Calculated work function and density of states near the Fermi level for films with (110) faces

This table holds work function and density of states near the Fermi level for 20 films with (110) faces, each obtained from r2SCAN+SOC calculations run in the unnamed code. The crystal structures had been relaxed with PBEsol before these calculations.

```
crystal	crystal structure	film	work function (eV)	DOS within 0.2 eV of the Fermi level (states/eV per atom)
Au(110)	fcc	13.0 Å	4.97	0.29
Ga4In2Cu3Au9(110)	–	8 Å, Ga at the surface	4.72	0.34
WSi2(110)	I4/mmm	11.3 Å	4.26	0.38
In2CuAu3(110)	–	8 Å, In at the surface	4.52	0.38
In4CuAg(110)	Cmme	9.4 Å	4.14	0.40
WMoSi4(110)	Imma	5.9 Å	4.93	0.41
TiNbSi4(110)	F222	8.3 Å	4.22	0.41
LaPbSe2(110)	–	8 Å, Pb at the surface	3.88	0.42
CuSn4(110)	Ccce	11.1 Å	4.25	0.43
Zr3Ti2C5(110)	–	8 Å, Ti at the surface	4.14	0.55
LaSe(110)	–	8 Å, La at the surface	2.35	0.57
LaLuSe2(110)	–	8 Å, Lu at the surface	3.20	0.59
Mo6C5(110)	C2/m	4.4 Å	3.92	0.71
Ta2RuW(110)	P4/mmm	9.0 Å	4.74	0.80
TaWMo2(110)	Heusler	4.5 Å	4.49	0.83
LaAg2(110)	Imma	8.0 Å	3.26	0.84
W6Mo(110)	C2/m	4.3 Å	4.64	0.87
Al2RhOs(110)	Heusler	4.2 Å	4.82	0.91
TiAlRu2(110)	Heusler	4.3 Å	4.62	1.00
Ti2CuAg(110)	P4mm	4.5 Å	4.23	1.11
```

Work function and density of states near the Fermi level look unrelated across these entries.